Gap between filled and empty levels and maximum atomic spin moment of carbon-doped crystals that contain nitrogen: Calculated Values

Calculated with PBE0@PBE in GPAW, the gap between filled and empty levels and maximum atomic spin moment of 6 carbon-doped crystals that contain nitrogen are collected in the table below. The geometries used here were relaxed with PBE in an earlier step.

| crystal | crystal structure | defect | gap between filled and empty levels (eV) | max. spin moment of an atom (μB) |
|---|---|---|---|---|
| SiGe5N8 | Pm | C-doped, cell of 28 atoms | 2.8 | 0.25 |
| Si5GeN8 | Cc | C-doped, cell of 28 atoms | 2.8 | 0.24 |
| AlB2N3 | Imm2 | C-doped, cell of 30 atoms | 2.5 | 0.20 |
| Ge3N4 | P6_3/m | C-doped, cell of 28 atoms | 2.8 | 0.25 |
| Si3Ge3N8 | Pm | C-doped, cell of 28 atoms | 2.6 | 0.23 |
| Si3N4 | P6_3/m | C-doped, cell of 28 atoms | 2.4 | 0.23 |

Crystals with a larger maximum atomic spin moment mostly have a larger gap between filled and empty levels as well. C-doped Si3N4 and C-doped AlB2N3 run against this tendency: C-doped Si3N4 has the larger maximum atomic spin moment (0.23 μB against 0.20 μB), yet its gap between filled and empty levels is smaller, 2.4 eV against 2.5 eV.